The following table reports the density and volume per atom of 6 crystals with the hcp structure. All values were computed at the RPBE level with VASP 6.6.1.

| crystal | density (g/cm³) | volume per atom (Å³) |
|---|---|---|
| Yb | 6.9 | 41.63 |
| Sn | 6.9 | 28.56 |
| Si | 3.2 | 14.48 |
| Zr | 6.3 | 23.96 |
| Ge | 6.1 | 19.87 |
| Ca | 1.5 | 44.72 |

A comparison of the volume per atom with the density reveals no clear trend for the crystals listed. Throughout, the density is obtained as the mean atomic mass over the volume per atom, multiplied by 1.6605 to convert from u/Å³ to g/cm³.